The mean nearest-neighbour distance and band gap of crystals that contain oxygen

For 12 crystals that contain oxygen, the mean nearest-neighbour distance and band gap were calculated with PBE, using SIESTA 5.4.2, and are collected in the table below. With PBE, calculated band gaps tend to come out smaller than measured values.

\begin{tabular}{lrrr}
\hline
crystal & structure & mean nearest-neighbour distance (Å) & band gap (eV) \\
\hline
TaV2BiO10 & Pm & 1.8437 & 0.000 \\
Ba2SnPbO6 & P4/mmm & 2.3014 & 0.000 \\
Bi2SO2 & I4/mmm & 2.5361 & 0.698 \\
La2ScAlO6 & R-3 & 2.0502 & 4.287 \\
TiGe2SnO6 & P4/mmm & 2.1107 & 1.336 \\
LuYO3 & P3m1 & 2.2560 & 4.067 \\
SnSiO4 & P-42\_1m & 1.8575 & 1.221 \\
GaCd2AgO4 & P2/m & 2.1958 & 0.000 \\
Zn2SeO & Cmmm & 2.1178 & 0.304 \\
MgTiO3 & I4/mcm & 2.0035 & 2.146 \\
Na2Mg2CO & R3m & 2.3689 & 0.000 \\
BaO & rock salt & 2.8000 & 2.178 \\
\hline
\end{tabular}

Sorting the crystals by mean nearest-neighbour distance leaves the band gap without any clear order, so the two appear unrelated in this set. The mean nearest-neighbour distance ranges from 1.8437 Å for TaV2BiO10 to 2.8000 Å for BaO.